## Densities of states near the Fermi level of crystals of space group Fm-3m that contain osmium

Calculations with r2SCAN in VASP 6.6.1 give the densities of states near the Fermi level of the 6 crystals of space group Fm-3m that contain osmium shown in the table. The crystal structures were relaxed beforehand with PBEsol. The mean atomic mass column is derived from the formula of each crystal, not calculated.

```
crystal,DOS within 0.2 eV of the Fermi level (states/eV per atom),mean atomic mass (u)
NaSr2OsS6,0.869,58.1
Ca2MgOsO6,0.263,39.1
GaOs3,0.935,160.1
Ba2CdOsC6,0.542,64.9
K2OsBr6,0.532,83.1
Sr2MgOsO6,0.305,48.6
```

The density of states near the Fermi level is highest for GaOs3 and lowest for Ca2MgOsO6, at 0.935 states/eV per atom and 0.263 states/eV per atom respectively. In general, the higher the density of states near the Fermi level, the higher the mean atomic mass, although the trend is not strict. An exception: NaSr2OsS6 has a higher density of states near the Fermi level than K2OsBr6 (0.869 states/eV per atom and 0.532 states/eV per atom), but the mean atomic mass of NaSr2OsS6, 58.1 u, is lower than that of K2OsBr6, 83.1 u.